Table of electron affinity, band gap, surface energy and ionisation energy for films that contain phosphorus

The table below contains 11 films that contain phosphorus, together with their electron affinity, band gap, surface energy and ionisation energy as calculated in the unnamed code with r2SCAN+D4.

| crystal | crystal structure | film | electron affinity (eV) | band gap (eV) | surface energy (J/m²) | ionisation energy (eV) |
|---|---|---|---|---|---|---|
| Ga2PN(11-20) | P3m1 | 3.5 Å | 3.1 | 2.65 | 0.51 | 5.73 |
| Cd2PCl(11-20) | R3m | 4.3 Å | 3.6 | 2.25 | 0.29 | 5.86 |
| AlP(10-10) | wurtzite | 6.7 Å | 3.8 | 2.16 | 1.00 | 5.98 |
| GaAlP2(11-20) | P3m1 | 11.7 Å | 3.9 | 1.85 | 1.01 | 5.80 |
| AlGaIn2P4(010) | Cm | 10.1 Å | 4.2 | 1.38 | 0.93 | 5.58 |
| AlGaAsP(010) | Cm | 17.7 Å | 4.2 | 1.32 | 1.00 | 5.55 |
| In3P2N(11-20) | P3m1 | 7.9 Å | 4.4 | 0.97 | 0.65 | 5.40 |
| Ba2Sr2P2O(100) | I4/mmm | 9.6 Å | 1.3 | 0.92 | 0.76 | 2.23 |
| Ga5AsP3N(100) | Imm2 | 3.8 Å | 4.3 | 0.92 | 0.77 | 5.18 |
| BP(110) | zinc blende | 6.4 Å | 5.1 | 0.87 | 2.30 | 5.97 |
| In5Sb2P3(11-20) | R3m | 6.5 Å | 4.4 | 0.72 | 0.63 | 5.14 |

As a general tendency, the band gap is smaller where the electron affinity is larger. One exception concerns GaAlP2(11-20) and Ba2Sr2P2O(100). The electron affinity is larger for GaAlP2(11-20) (3.9 eV) than for Ba2Sr2P2O(100) (1.3 eV), while the band gap of GaAlP2(11-20), at 1.85 eV, is larger than that of Ba2Sr2P2O(100), at 0.92 eV.

The 3 crystals that contain indium have a mean band gap of 1.02 eV, while the others have a mean of 1.62 eV. Among these crystals, the band gap of Ga2PN(11-20) is the largest, at 2.65 eV. That of In5Sb2P3(11-20) is the smallest, at 0.72 eV.